Computed surface energy and band gap for a set of films that contain magnesium

This table lists 9 films that contain magnesium together with their surface energy and band gap, each computed with PBE as implemented in FLEUR MaX-R8.1.

```
crystal       crystal structure    film  surface energy (J/m²)  band gap (eV)
MgO(001)              rock salt  17.0 Å                  0.884          3.694
MgZnO2(110)              P4/mmm   6.4 Å                  0.719          1.142
Mg2Sn(111)         antifluorite   3.9 Å                  0.498          0.303
Li3Mg2(110)                C2/m   9.1 Å                  0.654          0.000
LiMg2Ag(110)            Heusler   7.1 Å                  0.793          0.000
MgTiCu2(110)             P4/mmm   6.6 Å                  1.369          0.000
Mg3Cd(0001)            P6_3/mmc   7.6 Å                  0.529          0.000
Mg2Zn(101)               I4/mmm  15.5 Å                  0.830          0.000
MgZn(100)                  Pmmn   9.3 Å                  0.643          0.000
```

Comparison of the surface energy with the band gap reveals no consistent trend across these crystals. Values of the surface energy range from 0.498 J/m² for Mg2Sn(111) to 1.369 J/m² for MgTiCu2(110).